## Results for crystals that contain nitrogen, minimum direct gap, effective hole mass and effective electron mass

What follows is a table of minimum direct gap, effective hole mass and effective electron mass for 8 crystals that contain nitrogen, computed with PBEsol+D3(BJ) in SIESTA 5.4.2. The crystal structures had been relaxed with PBEsol before these calculations.

\begin{tabular}{lrrr}
\hline
crystal & minimum direct gap (eV) & hole mass (mₑ) & electron mass (mₑ) \\
\hline
NaN3 (R-3m) & 4.433 & 2.295 & 1.5 \\
ZnSiN2 (R-3m) & 3.014 & 0.648 & 0.4 \\
Al5InN6 (Cm) & 2.607 & 0.846 & 0.3 \\
Mg2SiSnN4 (I-4) & 2.563 & 1.054 & 0.3 \\
AlGa5N6 (P3m1) & 2.208 & 0.514 & 0.2 \\
AlGa6InN8 (Cm) & 1.577 & 0.516 & 0.2 \\
SrLi4N2 (I4\_1/amd) & 1.240 & 4.180 & 0.3 \\
Al2GaP2N (I-4m2) & 0.339 & 0.254 & 0.1 \\
\hline
\end{tabular}

Crystals with a larger minimum direct gap mostly have a larger effective electron mass as well, though not in every case. Against the tendency, AlGa5N6 and SrLi4N2 stand the other way round in effective electron mass: AlGa5N6 has the larger minimum direct gap (2.208 eV vs. 1.240 eV), but an effective electron mass of 0.2 mₑ, which is smaller than 0.3 mₑ.